Calculated band gap, electron affinity and ionisation energy of films with (110) faces

In VASP, with HSEsol, the band gap, electron affinity and ionisation energy were calculated for 10 films with (110) faces, and the table reports the results. All calculations start from structures previously relaxed with PBE.

\begin{tabular}{lrrrrr}
\hline
crystal & crystal structure & film & band gap (eV) & electron affinity (eV) & ionisation energy (eV) \\
\hline
LiAgF2(110) & Pmn2\_1 & 8.5 Å & 3.20 & 4.586 & 7.8 \\
BaCl2(110) & fluorite & 7.7 Å & 5.71 & 1.215 & 6.9 \\
CdS(110) & zinc blende & 16.5 Å & 2.24 & 4.450 & 6.7 \\
AlP(110) & zinc blende & 9.7 Å & 1.67 & 4.567 & 6.2 \\
InN(110) & zinc blende & 5.4 Å & 1.31 & 4.600 & 5.9 \\
ZnTe(110) & zinc blende & 10.9 Å & 2.40 & 3.403 & 5.8 \\
SnS(110) & Pnma & 3.8 Å & 1.55 & 4.190 & 5.7 \\
HgTe(110) & zinc blende & 4.7 Å & 1.90 & 3.695 & 5.6 \\
InSb(110) & zinc blende & 7.0 Å & 0.82 & 4.217 & 5.0 \\
Li3Sb(110) & Fm-3m & 18.5 Å & 1.48 & 2.849 & 4.3 \\
\hline
\end{tabular}

- The band gap and the ionisation energy tend to rise together: crystals with a larger band gap mostly show a higher ionisation energy.
- An exception is HgTe(110) against InN(110): HgTe(110) has the larger band gap of the two (1.90 eV against 1.31 eV), yet its ionisation energy of 5.6 eV is lower than that of InN(110) (5.9 eV).
- Also at odds with the tendency are ZnTe(110) and AlP(110). With 2.40 eV against 1.67 eV, ZnTe(110) has the larger band gap, while its ionisation energy is lower (5.8 eV compared with 6.2 eV for AlP(110)).